The table lists the energy above the bulk and minimum direct gap of 8 sheets that contain iodine, calculated at the PBE+D3(BJ) level with Quantum ESPRESSO.

| crystal | form | energy above the bulk (J/m²) | minimum direct gap (eV) |
|---|---|---|---|
| BiTeI | 3 layers | 0.34 | 1.01 |
| HgI2 | 3 layers | 0.24 | 1.28 |
| Sb2IBrO2 | 2 layers | 0.33 | 1.72 |
| Hg3AsSe4I | single layer | 0.39 | 1.78 |
| BiIO | 2 layers | 0.32 | 1.93 |
| AsI3 | single layer | 0.21 | 2.25 |
| BiI3 | 2 layers | 0.22 | 2.47 |
| Bi2I3Br3 | 2 layers | 0.19 | 2.53 |

Among the crystals considered, Hg3AsSe4I has the highest energy above the bulk (0.39 J/m²), while Bi2I3Br3 has the lowest (0.19 J/m²). In general, the energy above the bulk is lower where the minimum direct gap is larger, although the relation is not strict. A counterexample is given by Hg3AsSe4I and HgI2. With a minimum direct gap of 1.78 eV, Hg3AsSe4I exceeds HgI2 (1.28 eV) in this respect, but its energy above the bulk, 0.39 J/m², is higher than the 0.24 J/m² found for HgI2.